Computed degree of spin polarisation near the Fermi level, density of states near the Fermi level and maximum atomic spin moment of crystals of space group I4mm

For 11 crystals of space group I4mm, the following table gives the degree of spin polarisation near the Fermi level, density of states near the Fermi level and maximum atomic spin moment. These values come from calculations with r2SCAN, carried out in the unnamed plane-wave code. It should be kept in mind that the geometries come from a prior relaxation with PBE.

```
crystal    degree of spin polarisation (%)  DOS within 0.2 eV of the Fermi level (states/eV per atom)  max. spin moment of an atom (μB)
SrVZnO4                               95.9                                                      0.488                              0.72
SrMgVO4                               96.1                                                      0.286                              0.77
SrVCdO4                               98.8                                                      0.272                              0.80
TaVSe5                                61.1                                                      0.482                              1.27
ZrTi3VN5                               9.0                                                      0.431                              1.38
Co3Ni2Cu2                             64.3                                                      0.799                              2.01
Co3Ni2W2                              54.6                                                      0.928                              2.03
Co3Ni2Pd2                             67.7                                                      0.925                              2.12
ZrNbCrN3                               0.4                                                      0.335                              2.54
Mn2Co3Ni2                              8.6                                                      0.875                              2.90
MnFeCo                                40.8                                                      0.737                              3.07
```

The two ends of the table in maximum atomic spin moment are MnFeCo, with 3.07 μB, and SrVZnO4, with 0.72 μB, the former having the largest maximum atomic spin moment and the latter the smallest maximum atomic spin moment. Crystals with a larger maximum atomic spin moment tend to have a lower degree of spin polarisation near the Fermi level, although this is a tendency rather than a strict rule. Co3Ni2Pd2 and ZrTi3VN5 run against this tendency. Co3Ni2Pd2 has the larger maximum atomic spin moment (2.12 μB against 1.38 μB), while its degree of spin polarisation near the Fermi level of 67.7 % is higher than the 9.0 % of ZrTi3VN5. Grouping the table in two, the 5 crystals that contain vanadium reach a mean maximum atomic spin moment of 0.99 μB, and the other crystals one of 2.44 μB.